Lattice parameter c, volume per atom, density and band gap results for crystals of space group Aem2

The following lattice parameter c, volume per atom, density and band gap values were obtained from VASP calculations with HSE06. The set comprised 11 crystals of space group Aem2.

```
crystal     c (Å)  volume per atom (Å³)  density (g/cm³)  band gap (eV)
Mg2AlAgS4   11.35                 22.05             2.93            2.8
ZnBeGeSnP4  10.92                 20.00             4.04            1.2
ZnCu2GeS4   10.55                 18.90             4.32            1.8
Zn2GaAgS4   11.23                 20.84             4.35            1.9
MgGa2SiAs4  11.55                 23.14             4.41            1.1
CdCu2GeS4   10.89                 20.20             4.52            1.5
MgIn2SnAs4  12.17                 27.97             4.99            0.7
MgAg2SnTe4  12.77                 33.75             5.34            0.8
Zn2AlCuTe4  12.23                 28.36             5.36            1.8
CdCu2SiTe4  12.16                 28.37             5.69            1.2
Cu2HgSnTe4  12.48                 30.34             6.55            0.5
```

Crystals with a larger volume per atom generally had a larger lattice parameter c as well. CdCu2GeS4 and ZnBeGeSnP4 went against this trend. CdCu2GeS4 had the larger volume per atom of the two (20.20 Å³ against 20.00 Å³), yet its lattice parameter c was smaller: 10.89 Å against 10.92 Å.